Crystals that contain oxygen, calculated band gaps

The table lists band gaps for 15 crystals that contain oxygen, calculated with PBE0@PBE in GPAW. The calculations use structures relaxed with PBE. The mean atomic mass is not a calculated result but follows from the formula.

<table>
<tr><th>crystal</th><th>structure</th><th>mean atomic mass (u)</th><th>band gap (eV)</th></tr>
<tr><td>LuNbO4</td><td>P2_1</td><td>55.3</td><td>5.65</td></tr>
<tr><td>TeO2</td><td>P2_12_12_1</td><td>53.2</td><td>4.76</td></tr>
<tr><td>Mg5HgO6</td><td>C2/m</td><td>34.8</td><td>3.29</td></tr>
<tr><td>HfO2</td><td>Pnma</td><td>70.2</td><td>5.86</td></tr>
<tr><td>CaTa2O6</td><td>P4_2/mnm</td><td>55.3</td><td>5.07</td></tr>
<tr><td>SO3</td><td>R-3c</td><td>20.0</td><td>3.77</td></tr>
<tr><td>LuGaO3</td><td>P6_3/mmc</td><td>58.5</td><td>4.80</td></tr>
<tr><td>TaNbO5</td><td>P2_1/m</td><td>50.6</td><td>4.35</td></tr>
<tr><td>Y2TaNbO8</td><td>P2</td><td>48.3</td><td>6.29</td></tr>
<tr><td>HfSi2SnO8</td><td>I-4m2</td><td>40.1</td><td>5.14</td></tr>
<tr><td>NaAuO2</td><td>C2/m</td><td>63.0</td><td>3.55</td></tr>
<tr><td>Zr3HfO8</td><td>Pmm2</td><td>48.3</td><td>6.88</td></tr>
<tr><td>TaBrO2</td><td>P4/mmm</td><td>73.2</td><td>3.69</td></tr>
<tr><td>NbBrO2</td><td>P4/mmm</td><td>51.2</td><td>3.36</td></tr>
<tr><td>LiAlO2</td><td>P3m1</td><td>16.5</td><td>4.43</td></tr>
</table>

The band gap is largest for Zr3HfO8, at 6.88 eV, and smallest for Mg5HgO6, at 3.29 eV. Across these crystals, the band gap gives no clear indication of the mean atomic mass. Similar band gap does not mean similar mean atomic mass: TaNbO5 and LiAlO2 have 4.35 eV and 4.43 eV, but 50.6 u and 16.5 u.